The table below gives density, mean nearest-neighbour distance and density of states near the Fermi level for 14 crystals of space group I4/mmm that contain nitrogen, calculated with PBE using VASP 6.6.1. The column with the mean atomic mass was not calculated. It is simply worked out from the chemical formula.

| crystal | density (g/cm³) | mean nearest-neighbour distance (Å) | mean atomic mass (u) | DOS within 0.2 eV of the Fermi level (states/eV per atom) |
|---|---|---|---|---|
| CaN2 | 2.889 | 1.6240 | 22.70 | 0.5 |
| Sc3BN4 | 3.919 | 1.8891 | 25.21 | 0.0 |
| Y2Sc2BN5 | 4.627 | 1.9389 | 34.86 | 0.0 |
| Ti5C2N3 | 5.168 | 2.1307 | 30.54 | 0.4 |
| Zr2NbN3 | 7.507 | 2.2362 | 52.90 | 0.4 |
| Nb2CrN3 | 7.537 | 2.1099 | 46.64 | 0.5 |
| Nb4N3 | 8.203 | 2.1782 | 59.09 | 0.4 |
| Nb2RuN3 | 8.512 | 2.1118 | 54.82 | 0.5 |
| Ti2WN3 | 9.061 | 2.1183 | 53.60 | 0.5 |
| Hf2VN3 | 11.316 | 2.1637 | 74.99 | 0.4 |
| Hf2CrN3 | 11.320 | 2.1349 | 75.17 | 0.3 |
| Hf4RuN5 | 12.866 | 2.1917 | 88.51 | 0.3 |
| WN | 13.360 | 2.0901 | 98.92 | 0.4 |
| Hf5CN4 | 13.474 | 2.2705 | 96.05 | 0.3 |

Across the table, a higher density tends to go with a higher mean atomic mass. Ti2WN3 and Nb4N3 go against this tendency. Ti2WN3 has the higher density of the two (9.061 g/cm³ against 8.203 g/cm³), yet its mean atomic mass (53.60 u) is lower than that of Nb4N3 (59.09 u). Nb4N3 has the heavier atoms, yet it is less dense than Ti2WN3. The reason is that its atoms take up more room: 12.0 Å³ per atom against 9.8 Å³. If you separate the 4 crystals that contain hafnium from the others, their mean density is 12.244 g/cm³, against 7.078 g/cm³ for the remainder. The highest density here is that of Hf5CN4, 13.474 g/cm³, and the lowest is that of CaN2, 2.889 g/cm³.